## Table of formation energy and minimum direct gap: crystals of space group P-3m1 that contain iodine

This memo covers 7 crystals of space group P-3m1 that contain iodine. Their formation energy and minimum direct gap were calculated with GPAW using PBE+D3(BJ), and the results are tabulated below. Mean atomic masses are taken from the formulae rather than from the calculations.

```
crystal	formation energy (eV/atom)	mean atomic mass (u)	minimum direct gap (eV)
ZnCd2I6	-0.8358	116.8	2.0
CaB2I8	-0.5830	97.9	1.4
CaPb3I8	-1.2017	139.7	2.8
MgB2I8	-0.3977	96.5	0.9
CdB2I8	-0.2848	104.5	0.6
CuI	-0.3001	95.2	1.6
ZnB2I8	-0.2439	100.2	0.5
```

A higher formation energy tends to go with a smaller minimum direct gap, although not in every case. This does not hold for every pair. CuI has the higher formation energy (-0.3001 eV/atom against -0.5830 eV/atom for CaB2I8), yet its minimum direct gap is larger: 1.6 eV against 1.4 eV.